Volume per atom, bulk modulus and shear modulus for a set of crystals that contain sulfur

Listed below are 11 crystals that contain sulfur together with their volume per atom, bulk modulus and shear modulus, as calculated in UPET 0.3.1 at the PET-OMat-S level.

| crystal | volume per atom (Å³) | bulk modulus (GPa) | shear modulus (GPa) |
|---|---|---|---|
| FeSeS (P2_12_12) | 15.2 | 127.77 | 101.69 |
| LiScS2 (R-3m) | 18.0 | 54.33 | 34.54 |
| Mg2Cd3SeS4 (Imm2) | 20.3 | 69.08 | 36.87 |
| CaMnSeS (R3m) | 21.7 | 61.00 | 28.76 |
| TiSnS4 (Imma) | 22.3 | 40.25 | 25.43 |
| CuAgHgGeS4 (Ama2) | 22.4 | 53.07 | 14.76 |
| Ga4Si2SeS (I-4) | 23.1 | 57.13 | 36.40 |
| ZnIn3Se3S (Pm-3m) | 23.6 | 49.96 | 21.70 |
| SnPb5Se3S3 (C2/m) | 28.2 | 47.96 | 24.39 |
| Cs3RbGa4S8 (C2) | 32.5 | 13.43 | 5.98 |
| Mg2Hg2Te3S (Pmm2) | 32.7 | 36.30 | 13.79 |

There is a tendency, rather than a strict rule, for a higher shear modulus to accompany a higher bulk modulus. The trend does not hold for TiSnS4 and CuAgHgGeS4. Although the shear modulus of TiSnS4 is higher (25.43 GPa against 14.76 GPa), its bulk modulus of 40.25 GPa is lower than the 53.07 GPa of CuAgHgGeS4. If we separate out the 6 crystals that contain selenium, their mean shear modulus comes to 41.63 GPa, compared with 18.90 GPa for the rest.